# Electron affinity, minimum direct gap and mean nearest-neighbour distance of films that contain arsenic

This table contains calculated values of electron affinity, minimum direct gap and mean nearest-neighbour distance for 10 films that contain arsenic. The calculations used PBEsol and were carried out in VASP 6.6.1.

```
crystal            crystal structure                     film  electron affinity (eV)  minimum direct gap (eV)  mean nearest-neighbour distance (Å)
Ga3SbAsP(11-20)                 P3m1                    4.1 Å                    3.76                     1.59                                2.389
InAs(110)                zinc blende                   10.7 Å                    4.24                     0.63                                2.624
Al3Sb2As(11-20)                 P3m1                   10.6 Å                    4.49                     0.76                                2.551
Al2InAsP2(100)                  Imm2                    6.0 Å                    4.97                     0.74                                2.394
Al2BAsP2(100)                   Imm2                    3.7 Å                    3.95                     1.83                                2.060
In2B2AsP3(11-20)                   –   7 Å, As at the surface                    4.40                     0.73                                2.100
AlAs(110)                          –   8 Å, As at the surface                    4.35                     1.54                                2.438
GaInAs2(100)                       –  12 Å, As at the surface                    4.11                     0.90                                2.485
Ga2InSb2As(11-20)               P3m1                    4.3 Å                    3.82                     1.37                                2.549
Al2SbAs(11-20)                   R3m                    4.2 Å                    3.78                     1.76                                2.465
```

- A larger minimum direct gap is mostly accompanied by a smaller electron affinity.
- The tendency does not hold for Al3Sb2As(11-20) compared with InAs(110). Although the minimum direct gap of Al3Sb2As(11-20) is larger (0.76 eV against 0.63 eV), its electron affinity, 4.49 eV, is larger than the 4.24 eV of InAs(110).
- Al2BAsP2(100) and Ga3SbAsP(11-20) also run counter to the tendency. Of the two, Al2BAsP2(100) has the larger minimum direct gap (1.83 eV versus 1.59 eV), while its electron affinity is larger (3.95 eV versus 3.76 eV).
- Splitting the table into the 3 crystals that contain gallium and the remainder gives mean electron affinities of 3.90 eV and 4.31 eV, respectively.